Listed here are 8 films that contain tellurium together with their ionisation energy, electron affinity and band gap, which were computed with r2SCAN using the unnamed plane-wave code.

```json
[
  {"crystal": "Sc2GeTe3Se(010)", "crystal structure": "Imm2", "film": "14.5 Å", "ionisation energy (eV)": 4.6, "electron affinity (eV)": 4.167, "band gap (eV)": 0.5},
  {"crystal": "ZnTe(11-20)", "crystal structure": "P6_422", "film": "11.4 Å", "ionisation energy (eV)": 5.0, "electron affinity (eV)": 4.277, "band gap (eV)": 0.8},
  {"crystal": "CdHgTeS(11-20)", "crystal structure": "R3m", "film": "8.7 Å", "ionisation energy (eV)": 5.6, "electron affinity (eV)": 4.330, "band gap (eV)": 1.3},
  {"crystal": "ZrGeTe(100)", "crystal structure": "P4/nmm", "film": "7.7 Å", "ionisation energy (eV)": 4.6, "electron affinity (eV)": 4.375, "band gap (eV)": 0.2},
  {"crystal": "TeO2(100)", "crystal structure": "P2_12_12_1", "film": "6.4 Å", "ionisation energy (eV)": 6.7, "electron affinity (eV)": 3.725, "band gap (eV)": 3.0},
  {"crystal": "BaMo3Te3(0001)", "crystal structure": "P6_3/m", "film": "4.6 Å", "ionisation energy (eV)": 4.8, "electron affinity (eV)": 3.674, "band gap (eV)": 1.1},
  {"crystal": "MgCdTe2(11-20)", "crystal structure": "P3m1", "film": "4.6 Å", "ionisation energy (eV)": 6.1, "electron affinity (eV)": 2.998, "band gap (eV)": 3.1},
  {"crystal": "LiGaTe2(11-20)", "crystal structure": "–", "film": "11 Å, Te at the surface", "ionisation energy (eV)": 5.4, "electron affinity (eV)": 4.401, "band gap (eV)": 1.0}
]
```

The ionisation energy and the band gap tend to rise together: where the ionisation energy is higher, the band gap is mostly larger too. The tendency does not hold for every pair. ZnTe(11-20) has the higher ionisation energy (5.0 eV against 4.8 eV for BaMo3Te3(0001)), yet its band gap of 0.8 eV is smaller than that of BaMo3Te3(0001), at 1.1 eV. Among the entries, MgCdTe2(11-20) has the largest band gap at 3.1 eV, while ZrGeTe(100) has the smallest, at 0.2 eV.